We calculate the maximum atomic spin moment and degree of spin polarisation near the Fermi level of 9 crystals that contain nickel with LDA, using Quantum ESPRESSO 7.5, and collect the results in the table below. We use crystal structures that were previously relaxed with PBEsol.

| crystal | structure | max. spin moment of an atom (μB) | degree of spin polarisation (%) |
|---|---|---|---|
| CoNi2Cu | P3m1 | 1.7 | 68 |
| Mn3Ni2Pt3 | P4mm | 2.8 | 2 |
| Mn3Ni3AsP2 | P-6 | 2.1 | 63 |
| CoNi2Cu | I-4m2 | 1.7 | 70 |
| CoNi6Pt | P4/mmm | 1.8 | 71 |
| Ni3Pt | Cu3Au type | 0.7 | 64 |
| Fe2Co2Ni3Pd | Pmm2 | 2.9 | 58 |
| Co2NiCu | I4/mmm | 1.7 | 73 |
| MnFeNi6 | P4/mmm | 3.0 | 27 |

MnFeNi6 has the largest maximum atomic spin moment in the table (3.0 μB), and Ni3Pt has the smallest maximum atomic spin moment (0.7 μB). The data show a broad trend in which the degree of spin polarisation near the Fermi level is lower where the maximum atomic spin moment is larger.

The tendency does not hold for CoNi6Pt and Ni3Pt. With a maximum atomic spin moment of 1.8 μB, CoNi6Pt exceeds Ni3Pt (0.7 μB) in this respect, but its degree of spin polarisation near the Fermi level of 71 % is higher than that of Ni3Pt, which is 64 %. For the 3 crystals that contain manganese, we find a mean maximum atomic spin moment of 2.6 μB. The remaining crystals average 1.8 μB.